## Calculated minimum direct gaps of crystals that contain tin

Calculations with PBEsol in FLEUR have now been completed for 9 crystals that contain tin, and the table presents the resulting minimum direct gaps. The structures used here were relaxed beforehand with PBE. It should be stated that the mean atomic mass follows from the formula alone and is not a calculated quantity.

```json
[
  {"crystal": "MgZn2SnO4 (P-42m)", "minimum direct gap (eV)": 0.922, "mean atomic mass (u)": 42.2},
  {"crystal": "SiSn3O8 (Cmmm)", "minimum direct gap (eV)": 0.892, "mean atomic mass (u)": 42.7},
  {"crystal": "SnO2 (Pbcn)", "minimum direct gap (eV)": 0.891, "mean atomic mass (u)": 50.2},
  {"crystal": "ZnSnO3 (C2/m)", "minimum direct gap (eV)": 0.636, "mean atomic mass (u)": 46.4},
  {"crystal": "GeSnO4 (P-42_1m)", "minimum direct gap (eV)": 0.600, "mean atomic mass (u)": 42.6},
  {"crystal": "SnO2 (P4_2/mnm)", "minimum direct gap (eV)": 0.550, "mean atomic mass (u)": 50.2},
  {"crystal": "CdSn2O5 (Cmcm)", "minimum direct gap (eV)": 0.512, "mean atomic mass (u)": 53.7},
  {"crystal": "RbSnBr3 (cubic perovskite)", "minimum direct gap (eV)": 0.504, "mean atomic mass (u)": 88.8},
  {"crystal": "Cd2SnO4 (Pbam)", "minimum direct gap (eV)": 0.313, "mean atomic mass (u)": 58.2}
]
```

On the whole, mean atomic mass and minimum direct gap move in opposite directions across the table, although individual crystals depart from this. This does not hold for SnO2 (Pbcn) and GeSnO4. The mean atomic mass is 50.2 u for SnO2 (Pbcn) and 42.6 u for GeSnO4, while the minimum direct gap is 0.891 eV and 0.600 eV, so the minimum direct gap of SnO2 (Pbcn) is larger.